Computed distance to the site's neighbours and change in volume per atom of point defects in crystals that contain indium

The table lists distance to the site's neighbours and change in volume per atom for 14 point defects in crystals that contain indium, all calculated with SG4 in VASP.

| crystal | crystal structure | defect | mean distance to neighbours (Å) | change in volume (%) |
|---|---|---|---|---|
| In2CdO4 | spinel | Ga-doped, cell of 56 atoms | 2.037 | −1.204 |
| In2Ni3Se2 | R-3m | S-doped, cell of 28 atoms | 2.144 | −0.711 |
| InN | wurtzite | Bi-doped, cell of 36 atoms | 2.296 | 1.508 |
| InCuSe2 | I-42d | 25% W | 2.379 | 5.529 |
| Ba2In2O5 | Ima2 | Se-doped, cell of 36 atoms | 2.520 | 4.205 |
| In3CuP2Te2 | P-4m2 | Si-doped, cell of 32 atoms | 2.540 | 0.205 |
| Al6InSb7 | R3m | Ga-doped, cell of 56 atoms | 2.632 | −0.703 |
| GaInCuAgSe4 | I-4 | Cd-doped, cell of 32 atoms | 2.637 | 3.047 |
| In2CuAgTe2Se2 | C2 | Sb-doped, cell of 32 atoms | 2.685 | −0.267 |
| InP | rock salt | S-doped, cell of 32 atoms | 2.752 | 0.187 |
| InSb | wurtzite | 4.17% Cd | 2.778 | −0.556 |
| InPt7 | Fm-3m | Cd-doped, cell of 64 atoms | 2.796 | −0.081 |
| In3Ni2 | P-3m1 | Au-doped, cell of 30 atoms | 2.834 | 1.902 |
| In2Pt | antifluorite | 6.25% Sn | 2.958 | 1.499 |

In this set, distance to the site's neighbours and change in volume per atom appeared unrelated. With a distance to the site's neighbours of 2.520 Å, Se-doped Ba2In2O5 was close to Si-doped In3CuP2Te2 at 2.540 Å. In change in volume per atom, however, the two stood apart, at 4.205 % and 0.205 %.